Change in volume per atom and distance to the site's neighbours for a set of point defects in crystals that contain silicon

The table lists the change in volume per atom and distance to the site's neighbours of 11 point defects in crystals that contain silicon, as calculated with r2SCAN in the unnamed code.

```
crystal      crystal structure                      defect  change in volume (%)  mean distance to neighbours (Å)
SiO2                  P4_12_12                     3.12% C                   2.0                           1.7994
Si                     diamond   B-doped, cell of 54 atoms                  −1.6                           2.0934
SiC                        R3m                    14.3% Sb                   7.4                           2.1667
Y2Si2O7                   C2/m  Hf-doped, cell of 33 atoms                  −1.6                           2.1773
FeSi                 CsCl type  Mn-doped, cell of 32 atoms                  −0.1                           2.3495
Si4Ge3Sn4C5                 Pm                       10% P                   4.2                           2.3545
SiGe3                     C2/m   P-doped, cell of 48 atoms                   0.2                           2.4030
NiSi2                 fluorite  Mo-doped, cell of 48 atoms                   1.6                           2.4346
NiSi                     P2_13                    12.5% Sn                   5.9                           2.5651
Si7Sn5                      Cm                    4.76% As                   0.4                           2.6815
TiTaSi4                   F222  Nb-doped, cell of 36 atoms                   0.4                           2.8576
```

The distance to the site's neighbours and the change in volume per atom vary largely independently of each other in the table. The distance to the site's neighbours ranges from 1.7994 Å for SiO2 with 3.12% C to 2.8576 Å for Nb-doped TiTaSi4.